### The Young's modulus and maximum zone-centre phonon frequency without LO shift of crystals that contain oxygen from calculation

We calculated the Young's modulus and maximum zone-centre phonon frequency without LO shift of 8 crystals that contain oxygen with PBE, using the unnamed code, and collected the results in the table below.

```
crystal    structure  Young's modulus (GPa)  max. phonon at Γ, no LO shift (cm⁻¹)
WTeO6           P4mm                    279                                954.59
ZrGeO4          P2/c                    125                                805.49
SnO2            Pbcn                    203                                686.54
TaSbP4O10         Pc                     49                                971.36
Sr4NbAlO8       C2/m                    179                                740.13
AsPO4           Cmcm                    114                               1084.23
ZnPd3O4        Pm-3n                     98                                582.98
AlGa3O6           Cm                    200                                736.17
```

The maximum zone-centre phonon frequency without LO shift and the Young's modulus did not follow each other in any evident way.